Below are 7 crystals that contain gallium with their bulk modulus, density and shear modulus, as calculated using SevenNet 0.13.0 with SevenNet-0+D3(BJ).

```
crystal,structure,bulk modulus (GPa),density (g/cm³),shear modulus (GPa)
Al2Ga3InN6,P31m,183.26,5.5,89.9
AlGa3In2N6,P31m,171.98,6.0,76.9
Al2GaInO6,Cm,152.23,5.1,60.4
AlGaCu2O4,P-3m1,172.69,5.7,57.0
LiGaO2,Pna2_1,89.36,4.1,41.0
AlGa2As3,Imm2,67.46,4.7,28.9
SrCa2Ga3Ge3H3,R3,51.55,4.7,17.1
```

Of all entries, AlGa3In2N6 has the highest density at 6.0 g/cm³, while LiGaO2 has the lowest at 4.1 g/cm³. Where bulk modulus is higher, density is usually higher too. One exception: Al2Ga3InN6 has the higher bulk modulus (183.26 GPa against 171.98 GPa for AlGa3In2N6), yet its density (5.5 g/cm³) is lower than that of AlGa3In2N6 (6.0 g/cm³). Of the crystals in the table, 3 contain indium. Their mean density is 5.5 g/cm³, compared with 4.8 g/cm³ for the remainder.